# Effective hole mass, effective electron mass and minimum direct gap of crystals that contain lithium, calculated values

Calculations with mBJ in VASP supply the effective hole mass, effective electron mass and minimum direct gap of the 14 crystals that contain lithium shown below. The crystal structures had previously been relaxed with r2SCAN, and these calculations were made on the relaxed structures.

| crystal | structure | hole mass (mₑ) | electron mass (mₑ) | minimum direct gap (eV) |
|---|---|---|---|---|
| NaLiY2Te4 | Cm | 0.385 | 0.481 | 1.48 |
| NaLiY2Se4 | Cm | 0.564 | 0.544 | 2.14 |
| LiAl3As2Se2 | P-4m2 | 0.578 | 0.413 | 2.66 |
| Li2BiSbO4 | Pmma | 0.580 | 0.324 | 1.21 |
| Li2AlInTe4 | I-4 | 0.583 | 0.619 | 2.54 |
| LiAg7O4 | R-3m | 0.734 | 0.832 | 0.89 |
| NaLiY2S4 | Cm | 0.775 | 0.612 | 2.66 |
| LiTa2AgSe6 | R3 | 0.810 | 0.552 | 1.07 |
| Li8GeSnO8 | Amm2 | 1.918 | 0.781 | 5.19 |
| LiTaO3 | R-3c | 2.215 | 0.786 | 4.78 |
| Cs2LiLuCl6 | R-3m | 2.442 | 1.605 | 6.80 |
| LiLaTi2O6 | I-42m | 2.650 | 0.960 | 3.02 |
| Li4GeCO6 | C2 | 2.708 | 2.277 | 6.86 |
| LiPbBO4 | I-4 | 3.193 | 0.861 | 3.13 |

A tendency is apparent: the minimum direct gap is mostly larger in those crystals where the effective hole mass is larger. Compare LiTa2AgSe6 and LiAl3As2Se2: the effective hole mass is larger for LiTa2AgSe6 (0.810 mₑ against 0.578 mₑ), whereas the minimum direct gap of LiTa2AgSe6 is smaller (1.07 eV against 2.66 eV). This does not follow the tendency.